We ran PET-OMAD-S in UPET 0.3.1 on 18 point defects in crystals that contain germanium. What came out is the distance to the site's neighbours and change in volume per atom you see in the table.

```
crystal,crystal structure,defect,mean distance to neighbours (Å),change in volume (%)
Ge4SnC,P3m1,"Ga-doped, cell of 24 atoms",2.40,-2.9
Si4Ge3Sn,P3m1,6.25% Al,2.43,0.9
Pd4SiGe,P-6,"Zn-doped, cell of 36 atoms",2.61,-0.1
Ge5Te3S2,Cm,20% Al,2.83,-3.2
Mo3Ge,Pm-3n,8.33% W,2.85,0.2
GeO2,P4_2/mnm,"In-doped, cell of 24 atoms",2.07,5.1
Cu2HgGeS4,Pmn2_1,"In-doped, cell of 32 atoms",2.45,1.7
HfWGeC,R3m,"O-doped, cell of 28 atoms",2.32,1.1
Si4Ge9Sn3,P3m1,8.33% B,2.21,-1.9
Si7Ge,Pm,"N-doped, cell of 32 atoms",1.98,-4.6
GePb3C2,P3m1,25% B,2.33,0.7
Si3GeC2,Pmm2,"In-doped, cell of 24 atoms",2.29,2.4
Si3Ge,C2/m,"Ga-doped, cell of 32 atoms",2.39,0.1
SiGe6Sn,P3m1,"Al-doped, cell of 32 atoms",2.44,-1.5
Pd4Si3Ge,Pm,"16.7% Sb, −3% biaxial strain in the (010) plane",2.71,4.0
Si5Ge3,P-43m,"Ga-doped, cell of 32 atoms",2.40,0.4
MoGe2,Pnma,12.5% W,2.66,0.1
Pt4Si3Ge,Pm,"Sb-doped, cell of 32 atoms",2.80,2.2
```

What about the change in volume per atom and the distance to the site's neighbours? In this table I don't see a clear link between them. For the change in volume per atom, the two ends are In-doped GeO2 at 5.1 % and N-doped Si7Ge at −4.6 %.